Each of the 15 crystals that contain carbon in the table was calculated with PET-OMat-S in UPET, and the columns give the mean nearest-neighbour distance and density that came out.

```
crystal        structure  mean nearest-neighbour distance (Å)  density (g/cm³)
Si3GeC                Cm                                2.081             3.40
ZrSi2C3            I-4m2                                1.964             4.10
Si5SnPbC5             P3                                1.999             5.35
Zr2SiC3               Cm                                1.875             5.51
VC              P6_3/mmc                                2.101             5.66
Nb4GeC3            P-43m                                2.173             6.01
V6BC3               Amm2                                2.023             6.28
Ti2CrWC4            R-3m                                2.132             8.00
TaV2MoC4            C2/m                                2.110             8.88
Zr2HfCN2            Imm2                                2.294             9.03
TaNb3C2N2         I4/mmm                                2.225             9.50
ZrTaC2              P3m1                                2.274            10.20
Ta2VC3             P-3m1                                2.176            11.80
Ta2NbWMo2C3N3         Cm                                2.174            11.90
Ta4NbC5           I4/mmm                                2.230            12.92
```

The mean nearest-neighbour distance spans the range from 1.875 Å for Zr2SiC3 to 2.294 Å for Zr2HfCN2. Crystals with a larger mean nearest-neighbour distance tend to have a higher density as well, though this is not a strict rule.

An example that breaks the trend is Zr2HfCN2, which has a larger mean nearest-neighbour distance than Ta2NbWMo2C3N3 (2.294 Å and 2.174 Å) but a density that is lower (9.03 g/cm³ and 11.90 g/cm³). For Nb4GeC3 the mean nearest-neighbour distance is 2.173 Å, for Ta2NbWMo2C3N3 it is 2.174 Å, almost the same. Their density, on the other hand, is 6.01 g/cm³ and 11.90 g/cm³.